### Calculated Fermi velocity and density of states near the Fermi level across crystals with the Heusler structure

ABINIT 10.8.3 was used to compute the Fermi velocity and density of states near the Fermi level of 6 crystals with the Heusler structure with LDA. The table collects the results. The structures themselves were not relaxed here. That was done before, with PBE. Unlike the other values, the mean atomic mass is fixed by the formula alone.

\begin{tabular}{lrrr}
\hline
crystal & mean Fermi velocity (×10⁵ m/s) & mean atomic mass (u) & DOS within 0.2 eV of the Fermi level (states/eV per atom) \\
\hline
LiAl2Rh & 8.1 & 41 & 0.373 \\
LiGa2Rh & 7.6 & 62 & 0.423 \\
LiIn2Rh & 8.6 & 85 & 0.393 \\
NbWMo2 & 7.0 & 117 & 0.471 \\
RuWMo2 & 3.6 & 119 & 1.341 \\
TaWMo2 & 7.1 & 139 & 0.450 \\
\hline
\end{tabular}

- There is a clear trend. A higher Fermi velocity tends to come with a lower density of states near the Fermi level. A few crystals may break it.
- Not every crystal fits. LiIn2Rh has a higher Fermi velocity than LiAl2Rh, 8.6 ×10⁵ m/s against 8.1 ×10⁵ m/s. Yet its density of states near the Fermi level is higher, 0.393 states/eV per atom against 0.373 states/eV per atom.
- The 3 crystals that contain molybdenum have a mean Fermi velocity of 5.9 ×10⁵ m/s. The others average 8.1 ×10⁵ m/s.